# Minimum direct gaps of crystals of space group R3m

For 12 crystals of space group R3m, the minimum direct gaps were calculated with SCAN in VASP 6.6.1 and are given in the table. The geometries used here come from an earlier relaxation with r2SCAN. The mean atomic mass column is derived from the formula, not from the calculations.

| crystal | minimum direct gap (eV) | mean atomic mass (u) |
|---|---|---|
| ScH3C3O6 | 4.06 | 13.85 |
| Al5B2N7 | 4.42 | 18.18 |
| Zn3AlInO6 | 0.97 | 39.45 |
| HfSiGe4N8 | 2.27 | 43.51 |
| AlGa4As2P3 | 1.44 | 54.86 |
| CaAlSbS | 1.88 | 55.22 |
| Al3Ga2As5 | 1.28 | 59.50 |
| ZrSnPb2O6 | 3.35 | 72.03 |
| Ga4CdAs4S | 0.63 | 72.30 |
| GaAlSb2 | 0.35 | 85.06 |
| CdHgS2 | 0.36 | 94.28 |
| HfTeS | 1.01 | 112.72 |

The values of minimum direct gap span from 4.42 eV for Al5B2N7 down to 0.35 eV for GaAlSb2. Most crystals with a higher mean atomic mass show a smaller minimum direct gap. ZrSnPb2O6 and Zn3AlInO6 are one exception to this tendency: ZrSnPb2O6 has the higher mean atomic mass (72.03 u against 39.45 u), yet its minimum direct gap is larger (3.35 eV against 0.97 eV). ZrSnPb2O6 and Ga4CdAs4S have nearly the same mean atomic mass (72.03 u and 72.30 u) but clearly different minimum direct gaps (3.35 eV and 0.63 eV). Crystals that contain gallium, 4 in number, have a mean minimum direct gap of 0.93 eV, while the rest average 2.29 eV.